Computed ionisation energy, minimum direct gap and mean nearest-neighbour distance of films that contain gallium

Calculations with PBE in VASP gave the ionisation energy, minimum direct gap and mean nearest-neighbour distance shown here. The table contains 9 films that contain gallium.

| crystal | crystal structure | film | ionisation energy (eV) | minimum direct gap (eV) | mean nearest-neighbour distance (Å) |
|---|---|---|---|---|---|
| Ga6As5P(010) | Cm | 18.2 Å | 4.9 | 0.8 | 2.4389 |
| ScGaO3(11-20) | R-3 | 10.4 Å | 6.6 | 3.1 | 1.9614 |
| ScAl2GaN4(010) | Cm | 6.5 Å | 5.1 | 2.4 | 1.8747 |
| ScGaIn2O6(11-20) | P-6m2 | 3.4 Å | 6.3 | 2.1 | 1.9697 |
| Ga2SbP(100) | Pmn2_1 | 6.2 Å | 5.2 | 1.0 | 2.4403 |
| GaAlN2(100) | – | 10 Å, Al at the surface | 5.9 | 2.3 | 1.8713 |
| GaIn4As3P2(100) | Imm2 | 6.4 Å | 5.0 | 0.8 | 2.5731 |
| AlGa4Sb5(100) | Imm2 | 8.8 Å | 4.6 | 0.7 | 2.6800 |
| Al2GaP2N(100) | I-4m2 | 5.5 Å | 4.9 | 0.5 | 2.1139 |

The mean nearest-neighbour distance ranges from 1.8713 Å for GaAlN2(100) to 2.6800 Å for AlGa4Sb5(100). A larger mean nearest-neighbour distance tends to go with a smaller minimum direct gap. The rule does not hold for every pair.

Against the trend, the minimum direct gap of GaIn4As3P2(100) is larger than that of Al2GaP2N(100), at 0.8 eV against 0.5 eV. This holds although the mean nearest-neighbour distance of GaIn4As3P2(100) is larger, at 2.5731 Å against 2.1139 Å. ScGaO3(11-20) is a further exception. Its mean nearest-neighbour distance is larger than that of GaAlN2(100), at 1.9614 Å against 1.8713 Å. Its minimum direct gap is nevertheless larger, at 3.1 eV against 2.3 eV.